Calculated band gap and mean nearest-neighbour distance for sheets that contain silver

The values in the table are computed ones: the band gap and mean nearest-neighbour distance of 13 sheets that contain silver, from PBEsol runs in GPAW.

```
crystal,band gap (eV),mean nearest-neighbour distance (Å)
NaAgBi2Cl8,1.61,2.6972
GaAgTeSe,0.00,2.5288
AgBiAs2Se6,0.69,2.4404
AgBiP2Se6,1.39,2.3271
AgSbBr4,1.30,2.7963
AgBiSb2Se6,0.50,2.5930
GaAgSeS,0.00,2.4156
AgBr,1.75,2.7115
Ga3Ag3Se4S2,0.00,2.3701
Ga2AgSbS5,0.00,2.4010
AgBiCl4,1.62,2.6905
AgF2,0.00,2.0742
AgC12,0.00,1.5634
```

The band gap and the mean nearest-neighbour distance broadly move together here. Where the band gap is larger, the mean nearest-neighbour distance is mostly larger too. Compare AgBiP2Se6 with GaAgTeSe. Although AgBiP2Se6 has a larger band gap (1.39 eV versus 0.00 eV), its mean nearest-neighbour distance is smaller (2.3271 Å versus 2.5288 Å). We see the same kind of deviation for AgBiCl4 relative to AgSbBr4. Its band gap is larger (1.62 eV, compared with 1.30 eV for AgSbBr4), and still its mean nearest-neighbour distance is smaller, at 2.6905 Å as opposed to 2.7963 Å.